## Net spin moment per atom and work function of films with (110) faces, calculated values

Using SIESTA 5.4.2 with BLYP, the net spin moment per atom and work function were calculated for 11 films with (110) faces, and the results are collected below. The crystal structures had been relaxed beforehand with PBEsol.

\begin{tabular}{lrrrr}
\hline
crystal & crystal structure & film & net moment per atom (μB) & work function (eV) \\
\hline
Ti2Co(110) & I4/mmm & 10.4 Å & 0.028 & 3.04 \\
TiFeSb(110) & half-Heusler & 6.2 Å & 0.333 & 3.48 \\
TiMnRhGe(110) & F-43m & 12.6 Å & 0.202 & 3.76 \\
TiCu2Au(110) & P4/mmm & 6.7 Å & 0.181 & 3.83 \\
FeCo2NiB2(110) & Fmm2 & 3.6 Å & 0.829 & 3.99 \\
AlFe2Co(110) & P4/mmm & 7.7 Å & 1.509 & 4.02 \\
FePd(110) & P4/mmm & 7.6 Å & 1.650 & 4.03 \\
NiMoSi(110) & half-Heusler & 9.8 Å & 0.237 & 4.14 \\
Fe2CoNi(110) & P4/mmm & 6.1 Å & 1.992 & 4.26 \\
FeCoPt2(110) & Pmmm & 6.5 Å & 1.430 & 4.61 \\
CoNiPt2(110) & Pmmm & 4.3 Å & 0.862 & 4.77 \\
\hline
\end{tabular}

Net spin moment per atom and work function broadly go together in this set, with a larger net spin moment per atom usually matched by a larger work function. The tendency does not hold for FePd(110) and CoNiPt2(110). Although FePd(110) has a larger net spin moment per atom (1.650 μB, against 0.862 μB for CoNiPt2(110)), its work function of 4.03 eV is smaller than the 4.77 eV of CoNiPt2(110). Separating the table into the 4 crystals that contain titanium and the rest gives mean values of net spin moment per atom of 0.186 μB and 1.216 μB, respectively. Of all entries, the net spin moment per atom is largest for Fe2CoNi(110), at 1.992 μB, and smallest for Ti2Co(110), at 0.028 μB.